For 11 crystals that contain carbon, we calculated the density of states near the Fermi level, density and mean nearest-neighbour distance with revPBE, using GPAW, and the results are collected in the table below. The column for mean atomic mass is derived from each formula and does not depend on the calculations.

| crystal | structure | DOS within 0.2 eV of the Fermi level (states/eV per atom) | density (g/cm³) | mean nearest-neighbour distance (Å) | mean atomic mass (u) |
|---|---|---|---|---|---|
| SiC | NiAs type | 0.12 | 3.9 | 2.0524 | 20.0 |
| ScC2 | P6/mmm | 0.35 | 4.5 | 1.9031 | 23.0 |
| Ti4CN3 | Pm-3m | 0.38 | 5.2 | 2.1448 | 30.7 |
| Ge2C | P3m1 | 0.23 | 5.5 | 2.0936 | 52.4 |
| NbC | rock salt | 0.37 | 7.7 | 2.2457 | 52.5 |
| ZrMoC2 | P4/mmm | 0.44 | 7.5 | 2.2537 | 52.8 |
| Si2Ge2PbC | P3m1 | 0.07 | 5.4 | 2.2417 | 70.1 |
| Ta2VMoC2 | P3m1 | 0.43 | 11.3 | 2.1397 | 88.8 |
| MgTl2C2 | P-3m1 | 0.34 | 8.4 | 2.3951 | 91.4 |
| HfC | NiAs type | 0.23 | 11.7 | 2.3856 | 95.3 |
| GePb3C2 | I-4m2 | 0.25 | 8.3 | 2.4461 | 119.7 |

Of all the entries, GePb3C2 reaches the largest mean nearest-neighbour distance, 2.4461 Å, whereas ScC2 shows the smallest, 1.9031 Å. The mean nearest-neighbour distance and the mean atomic mass largely move together, so a larger mean nearest-neighbour distance mostly comes with a higher mean atomic mass. Compare NbC with Ta2VMoC2. The mean nearest-neighbour distance is larger for NbC (2.2457 Å against 2.1397 Å), but the mean atomic mass of NbC is lower (52.5 u against 88.8 u).